On the distance to the site's neighbours and density of states near the Fermi level of point defects in crystals that contain titanium

We calculated the distance to the site's neighbours and density of states near the Fermi level of 8 point defects in crystals that contain titanium with r2SCAN, using the unnamed code, and the results are given below.

| crystal | crystal structure | defect | mean distance to neighbours (Å) | DOS within 0.4 eV of the Fermi level (states/eV per atom) |
|---|---|---|---|---|
| TiWO5 | Pmn2_1 | 10% F | 2.0112 | 0.204 |
| Ti2N | rutile | 6.25% V | 2.0274 | 0.476 |
| TiNb2N3 | Cmcm | 25% Hf | 2.2192 | 0.400 |
| HfTi4N5 | R-3m | 5% S | 2.3815 | 0.387 |
| Ti2TaCo3 | Cm | 25% Nb | 2.7215 | 0.892 |
| TiCr2 | cubic Laves | V-doped, cell of 24 atoms | 2.8406 | 0.573 |
| Ti2Rh | I4/mmm | 2.78% Nb | 2.9071 | 0.549 |
| Ti2CuSb3 | P-4m2 | Sn-doped, cell of 24 atoms | 2.9086 | 0.686 |

For distance to the site's neighbours, the extremes were Sn-doped Ti2CuSb3 at 2.9086 Å and TiWO5 with 10% F at 2.0112 Å. Where the distance to the site's neighbours was larger, the density of states near the Fermi level was usually higher too.

HfTi4N5 with 5% S and Ti2N with 6.25% V went against this. HfTi4N5 with 5% S had the larger distance to the site's neighbours, 2.3815 Å against 2.0274 Å, but its density of states near the Fermi level, 0.387 states/eV per atom, was lower than the 0.476 states/eV per atom of Ti2N with 6.25% V. Taken as a group, the 3 crystals that contain nitrogen averaged 2.2094 Å in distance to the site's neighbours, the remaining ones 2.6778 Å.